**Properties of crystals that contain zinc: elastic constant C13 and volume per atom**

Listed here are 21 crystals that contain zinc with their elastic constant C13 and volume per atom. The values were calculated with PET-OMAD-S, using UPET.

\begin{tabular}{lrr}
\hline
crystal & C13 (GPa) & volume per atom (Å³) \\
\hline
Zn2Bi (P6\_3/mmc) & 48.45 & 20.89 \\
Zn6Te2SeS3 (P3m1) & 34.31 & 22.57 \\
ZrZnCu2Se4 (I-4) & 60.05 & 22.48 \\
CdZnS2 (P-4m2) & 58.31 & 21.84 \\
TiZnN2 (P3m1) & 112.84 & 10.45 \\
Zn2SiSnBi4 (I-4) & 35.37 & 31.99 \\
MgZnSe2 (P4/mmm) & 40.34 & 19.29 \\
MgZn4Te5 (R3m) & 27.13 & 29.00 \\
ZnGa2Pt (P-3m1) & 64.90 & 17.39 \\
ZnInAsTe (R3m) & 27.54 & 28.20 \\
Zn2PI (P-6m2) & 31.22 & 20.50 \\
TiZnCu2S4 (I-42m) & 76.23 & 18.34 \\
SrZn2Cu3 (P6/mmm) & 60.57 & 16.27 \\
ZnCu6Ge (P-6m2) & 90.70 & 11.98 \\
ZnSiN2 (P-6m2) & 150.09 & 9.96 \\
MgZn2TeSe2 (P3m1) & 32.71 & 25.58 \\
Zn2Hg3Te3Se2 (R3m) & 33.40 & 29.59 \\
Zn2BeSeS2 (P3m1) & 43.17 & 18.53 \\
Zn3HgSeS3 (P3m1) & 43.91 & 21.34 \\
Zn5Te3Se2 (R3m) & 31.29 & 25.74 \\
RbZn4As3 (P4/mmm) & 20.38 & 21.73 \\
\hline
\end{tabular}

Of the crystals listed, ZnSiN2 has the highest elastic constant C13, at 150.09 GPa, and RbZn4As3 the lowest, at 20.38 GPa. As a rule, though not without exceptions, the crystals whose volume per atom is larger have the lower elastic constant C13. Compared with RbZn4As3, Zn2SiSnBi4 has the larger volume per atom (31.99 Å³ against 21.73 Å³) and yet the higher elastic constant C13 (35.37 GPa against 20.38 GPa). A mean elastic constant C13 of 31.06 GPa is found for the 6 crystals that contain tellurium, and one of 62.44 GPa for the remainder.